This table covers 15 crystals of space group R-3m that contain selenium. For each, it gives the formation energy and volume per atom. We calculated them with PET-OMAD-S in UPET.

```
crystal     formation energy (eV/atom)  volume per atom (Å³)
SrPb3Se2S2                     -0.9129                 27.47
Bi2Se3                         -0.0066                 26.63
In4Se3                         -0.3838                 25.28
CdPbSe2                        -0.5049                 25.18
ScTlSe2                        -1.2497                 24.95
Y4Se3                          -1.5979                 24.84
CdSnSe2                        -0.4587                 24.32
MgPbSe2                        -0.8677                 24.27
Sn4SeS3                        -0.4561                 24.26
Sn2SeS3                        -0.4109                 23.66
LiYSe2                         -1.7276                 22.22
GaHgSe2                        -0.2903                 21.24
LiInSe2                        -0.8113                 21.07
ZnCdSe2                        -0.4358                 20.26
Mg8TeSe4S3                     -1.2538                 19.88
```

The formation energy and the volume per atom show no clear relation in this table. The formation energy of ScTlSe2 (-1.2497 eV/atom) is close to that of Mg8TeSe4S3 (-1.2538 eV/atom). The volume per atom is not. It is 24.95 Å³ for ScTlSe2 and 19.88 Å³ for Mg8TeSe4S3. The formation energy ranges from -1.7276 eV/atom for LiYSe2 to -0.0066 eV/atom for Bi2Se3.